Crystals of space group P2_1/c: effective electron mass, band gap and density

Below are the effective electron mass, band gap and density of 8 crystals of space group P2_1/c. All values were calculated with rev-vdW-DF2, using Quantum ESPRESSO 7.5.

```
crystal  electron mass (mₑ)  band gap (eV)  density (g/cm³)
Ge2SeS                 0.26           0.87             4.79
AuCl3                  1.77           1.02             4.78
SnBr4                  0.62           2.21             4.00
GeSeS                  0.55           1.20             3.92
GeBr4                  0.80           2.64             3.80
As2S3                  0.89           1.58             3.56
P2S3                   1.21           2.00             2.39
SiS2                   0.56           2.85             2.25
```

Highest value of band gap: SiS2, 2.85 eV. Lowest value: Ge2SeS, 0.87 eV. A larger band gap generally goes with a lower density. SnBr4 and As2S3 run against this tendency. SnBr4 has the larger band gap, 2.21 eV against 1.58 eV, but its density, 4.00 g/cm³, is higher than the 3.56 g/cm³ of As2S3. Another counterexample: the band gap is larger for GeBr4 (2.64 eV) than for P2S3 (2.00 eV), whereas the density is higher for GeBr4 (3.80 g/cm³) than for P2S3 (2.39 g/cm³).